How crystals that contain boron compare in elastic constant C13, elastic constant C11 and shear modulus

The elastic constant C13, elastic constant C11 and shear modulus shown for these 16 crystals that contain boron are calculated values, obtained with MACE-MPA-0 in MACE.

\begin{tabular}{lrrr}
\hline
crystal & C13 (GPa) & C11 (GPa) & shear modulus (GPa) \\
\hline
MnB2 (P6/mmm) & 148 & 567 & 169.8 \\
Zr2BC (P4/mmm) & 99 & 388 & 128.3 \\
TaVB2 (P-6m2) & 70 & 203 & 42.5 \\
NbBS4 (I4\_1/amd) & 74 & 134 & 34.6 \\
Ti2AlB (P6\_3/mmc) & 76 & 158 & 51.7 \\
InBP2 (P-4m2) & 76 & 122 & 22.7 \\
FePdB2 (I-4m2) & 200 & 278 & 66.6 \\
InB6Sb5P2 (R3m) & 26 & 132 & 15.0 \\
InBP2 (R3m) & 76 & 84 & 22.5 \\
AlGa2BAs2N2 (P3m1) & 63 & 129 & 35.8 \\
HfMnB (P-62m) & 152 & 409 & 126.2 \\
CaGeBP (P4/nmm) & 27 & 86 & 21.0 \\
AlB2 (P6/mmm) & 150 & 439 & 70.7 \\
Hf2BO (R-3m) & 103 & 271 & 84.1 \\
MnFeB2 (I-4m2) & 141 & 416 & 203.9 \\
HfB2 (P6/mmm) & 129 & 546 & 228.4 \\
\hline
\end{tabular}

At the top stands HfB2, whose shear modulus of 228.4 GPa is the highest in the table. At the other end lies InB6Sb5P2, at 15.0 GPa. As a rule, though not without exceptions, the shear modulus is higher where the elastic constant C11 is higher. The rule does not hold for every pair. AlB2 has a higher elastic constant C11 than Zr2BC (439 GPa against 388 GPa), yet a lower shear modulus (70.7 GPa against 128.3 GPa). InB6Sb5P2 and InBP2 (P-4m2) likewise do not follow the rule. The elastic constant C11 of InB6Sb5P2 is 132 GPa and thus higher than that of InBP2 (P-4m2) at 122 GPa, whereas the shear modulus of InB6Sb5P2, 15.0 GPa, is lower than that of InBP2 (P-4m2), 22.7 GPa. The 3 crystals that contain manganese have a mean shear modulus of 166.6 GPa, against 63.4 GPa for the rest.

Some of the crystals in this list exist only on paper, and calculations of this kind do not reveal which of them can be made.